Below are calculated values of effective hole mass and band gap for 15 crystals that contain oxygen. All calculations used PBEsol in SIESTA. Before these calculations, all structures had been relaxed with PBE.

```
crystal     structure  hole mass (mₑ)  band gap (eV)
MgZn4GeO6        P3m1            3.02            0.5
Si2GeCO8           C2            2.62            4.4
Na2TaNbO6          C2            2.38            3.8
KCa4AsO3        P-6m2            2.06            1.3
LaY5Nb2O14       C2/m            1.91            2.9
Fe2SnPbO6          R3            1.69            0.5
Zn2P2O7          C2/m            1.50            3.7
TaNbAg2O6          C2            1.43            1.5
NaLaHf2O6        Amm2            1.41            3.6
TiZnNiO4         Imma            1.39            0.5
CsLaZr2O6        Amm2            1.39            3.0
SrCaHf2O6       I-42m            1.01            4.1
ScZnInO4          R3m            0.76            1.8
ScNbPb2O6        Amm2            0.62            2.8
TaAlPb2O6      P4/mmm            0.48            1.4
```

The effective hole mass of NaLaHf2O6, 1.41 mₑ, is close to that of TiZnNiO4, 1.39 mₑ. Their band gaps differ clearly: 3.6 eV against 0.5 eV. No clear relation between the effective hole mass and the band gap is apparent in these data.